The following table summarizes calculated lattice parameter a, maximum zone-centre phonon frequency without LO shift, minimum optical phonon frequency and Young's modulus for 13 crystals of space group Fmmm that contain tungsten. The calculations employed PET-OMat-S as implemented in UPET.

```
crystal	a (Å)	max. phonon at Γ, no LO shift (cm⁻¹)	min. optical phonon at Γ (cm⁻¹)	Young's modulus (GPa)
W2MoSi6	4.56	429.46	137.6	379.00
TaW2Si6	4.60	405.36	121.0	356.10
WMo6	3.16	247.48	60.1	300.56
W4Mo3	3.17	236.31	58.1	339.15
W5Mo2	3.18	235.54	58.7	348.32
W6Mo	3.18	231.82	56.7	357.88
Ta2WMo2	3.22	231.16	69.8	214.65
NbW6	3.20	223.59	52.1	317.01
Ti2W5	3.18	222.56	46.1	209.90
NbW4	3.20	221.49	74.7	297.72
TaW4	3.21	204.77	76.3	303.22
Nb6W	3.29	196.06	29.6	70.04
Ta6W	3.28	161.23	33.1	118.40
```

A higher Young's modulus is, for the most part, accompanied by a higher maximum zone-centre phonon frequency without LO shift. One departure from the trend concerns W6Mo and WMo6: the Young's modulus of W6Mo is higher (357.88 GPa versus 300.56 GPa), yet its maximum zone-centre phonon frequency without LO shift (231.82 cm⁻¹) is lower than that of WMo6 (247.48 cm⁻¹). A comparable exception arises for TaW4 and Ta2WMo2. The higher Young's modulus belongs to TaW4 (303.22 GPa, compared with 214.65 GPa for Ta2WMo2), but the maximum zone-centre phonon frequency without LO shift of TaW4, 204.77 cm⁻¹, is lower than that of Ta2WMo2, 231.16 cm⁻¹. Among the crystals considered, W2MoSi6 has the highest maximum zone-centre phonon frequency without LO shift (429.46 cm⁻¹), while Ta6W has the lowest (161.23 cm⁻¹). A similar Young's modulus does not imply a similar maximum zone-centre phonon frequency without LO shift, as the case of TaW2Si6 (356.10 GPa, 405.36 cm⁻¹) and W6Mo (357.88 GPa, 231.82 cm⁻¹) shows.